This table covers 9 iron-doped crystals. Their substitution energy and distance to the site's neighbours were calculated in MACE at the MACE-MPA-0 level.

| crystal | crystal structure | defect | substitution energy (eV) | mean distance to neighbours (Å) |
|---|---|---|---|---|
| SiC | P6_3mc | Fe-doped, cell of 48 atoms | 2.83 | 1.9273 |
| CaAl2Si2 | P-3m1 | Fe-doped, cell of 30 atoms | 0.60 | 2.3909 |
| B | R-3m | Fe-doped, cell of 48 atoms | 2.08 | 2.0553 |
| NbN | WC type | Fe-doped, cell of 36 atoms | 2.62 | 2.2462 |
| Ru | hcp | Fe-doped, cell of 36 atoms | 0.30 | 2.6829 |
| MoN | P6_3/mmc | Fe-doped, cell of 32 atoms | 0.73 | 2.0912 |
| WSi2 | I4/mmm | Fe-doped, cell of 27 atoms | 1.00 | 2.5963 |
| NbNi3 | Pmmn | Fe-doped, cell of 32 atoms | 1.26 | 2.5606 |
| AlAs | zinc blende | Fe-doped, cell of 54 atoms | 1.96 | 2.4153 |

The largest distance to the site's neighbours in the table belongs to Fe-doped Ru (2.6829 Å), the smallest to Fe-doped SiC (1.9273 Å). Across the table, distance to the site's neighbours and substitution energy mostly move in opposite directions, a larger distance to the site's neighbours usually meaning a lower substitution energy. Despite a distance to the site's neighbours of 2.4153 Å, larger than the 2.0912 Å of Fe-doped MoN, Fe-doped AlAs has a substitution energy of 1.96 eV, which is higher than the 0.73 eV of Fe-doped MoN. Fe-doped WSi2 is another exception: its distance to the site's neighbours of 2.5963 Å is larger than the 2.3909 Å of Fe-doped CaAl2Si2, yet its substitution energy of 1.00 eV is higher than the 0.60 eV of Fe-doped CaAl2Si2. With almost equal distances to the site's neighbours, 2.3909 Å for Fe-doped CaAl2Si2 and 2.4153 Å for Fe-doped AlAs, the two still differ clearly in substitution energy: 0.60 eV against 1.96 eV.